Crystals that contain phosphorus compared by mean nearest-neighbour distance and formation energy

The table lists mean nearest-neighbour distance and formation energy for 11 crystals that contain phosphorus, calculated with PET-OMat-S in UPET.

```
crystal              mean nearest-neighbour distance (Å)  formation energy (eV/atom)
InBAsP (P3m1)                                       2.16                        0.14
In2Au2SbAs2P (Pmm2)                                 2.52                        0.03
InSbAsP (Pmm2)                                      2.67                        0.02
Al2SbP (R-3m)                                       2.63                       -0.14
Be2Ge2As3P (Pm)                                     2.29                       -0.15
Au4SnPbP4 (Amm2)                                    2.41                       -0.16
Al2Ga4Sb3P3 (Pm)                                    2.46                       -0.24
Ga2In2AsP3 (R3m)                                    2.48                       -0.27
FeP4 (C2/c)                                         2.20                       -0.41
GaAlP2 (Pmn2_1)                                     2.38                       -0.52
Zr2Co2SbP (R3m)                                     2.47                       -0.84
```

The formation energies do not follow the mean nearest-neighbour distances in any recognisable pattern. A close match in mean nearest-neighbour distance does not mean a close formation energy: Ga2In2AsP3 (2.48 Å, -0.27 eV/atom) and Zr2Co2SbP (2.47 Å, -0.84 eV/atom) show this.